### Computed volume per atom and density of crystals of space group C2/m

This table holds calculated values, not measured ones: the volume per atom and density of 18 crystals of space group C2/m, obtained with PET-OMat-S+D3(BJ) in UPET. I did not calculate the mean atomic mass. It comes directly from the chemical formula.

| crystal | volume per atom (Å³) | density (g/cm³) | mean atomic mass (u) |
|---|---|---|---|
| LuAlO3 | 11.2 | 7.39 | 50.0 |
| ScAlO3 | 11.3 | 3.52 | 24.0 |
| Bi2Te3 | 33.8 | 7.86 | 160.2 |
| ScAl2Ga2N5 | 9.4 | 5.46 | 30.8 |
| Li4BrCl3 | 16.8 | 2.64 | 26.8 |
| Li2AlCoO4 | 7.9 | 4.30 | 20.5 |
| Sc2AlInN4 | 10.9 | 5.50 | 36.0 |
| MgZnBr4 | 25.9 | 4.38 | 68.2 |
| SbBr3 | 33.9 | 4.43 | 90.4 |
| Bi4Te3 | 33.9 | 8.54 | 174.1 |
| Sb2As2Te3Se2S | 26.5 | 6.05 | 96.6 |
| Zr2HfSe6 | 24.3 | 6.33 | 92.8 |
| Sb2As2Te3Se3 | 27.0 | 6.24 | 101.3 |
| As2Te3 | 27.6 | 6.42 | 106.5 |
| Zr3HfS8 | 21.7 | 4.51 | 59.1 |
| Sc4InN5 | 11.5 | 5.26 | 36.5 |
| BiSbTe3 | 33.0 | 7.17 | 142.7 |
| Sb2Te3 | 31.1 | 6.70 | 125.3 |

Crystals with a larger volume per atom mostly have a higher mean atomic mass as well. SbBr3 and As2Te3 go against this: with 33.9 Å³ against 27.6 Å³, SbBr3 has the larger volume per atom, while its mean atomic mass (90.4 u) is lower than that of As2Te3 (106.5 u). Another case I want to point out involves Li4BrCl3 and LuAlO3. I obtain a volume per atom of 16.8 Å³ for Li4BrCl3 and 11.2 Å³ for LuAlO3, so Li4BrCl3 has the larger volume per atom. The mean atomic mass of Li4BrCl3, however, is lower, with 26.8 u for Li4BrCl3 against 50.0 u for LuAlO3. Bi2Te3 and SbBr3 have nearly the same volume per atom, 33.8 Å³ and 33.9 Å³, but clearly different mean atomic masses: 160.2 u and 90.4 u.